### Calculated work function and surface energy of films with (11-20) faces

This table brings together the work function and surface energy of 8 films with (11-20) faces. The numbers come from calculations with PBE in VASP.

| crystal | crystal structure | film | work function (eV) | surface energy (J/m²) |
|---|---|---|---|---|
| Ag(11-20) | hcp | 8.8 Å | 4.1 | 0.818 |
| Hf2PN(11-20) | R-3m | 5.1 Å | 4.0 | 1.626 |
| Ta2AsP(11-20) | P-6m2 | 10.1 Å | 4.3 | 2.236 |
| MoP(11-20) | WC type | 11.3 Å | 4.6 | 2.365 |
| BaHfBiSb(11-20) | R3m | 6.6 Å | 3.3 | 0.603 |
| CuAu(11-20) | WC type | 5.7 Å | 4.9 | 0.957 |
| HfSi(11-20) | NiAs type | 7.5 Å | 4.3 | 1.637 |
| TlBi2(11-20) | P6/mmm | 14.4 Å | 3.9 | 0.201 |

The highest surface energy belongs to MoP(11-20) and the lowest surface energy to TlBi2(11-20), with 2.365 J/m² and 0.201 J/m² respectively. Crystals with a larger work function mostly have a higher surface energy as well, though the trend is not strict. Not every crystal fits, though. CuAu(11-20) has a work function of 4.9 eV against 4.3 eV for Ta2AsP(11-20), but its surface energy, at 0.957 J/m², is lower than the 2.236 J/m² of Ta2AsP(11-20). For the 3 entries that contain phosphorus, the mean surface energy comes to 2.076 J/m², while the remaining crystals average 0.843 J/m².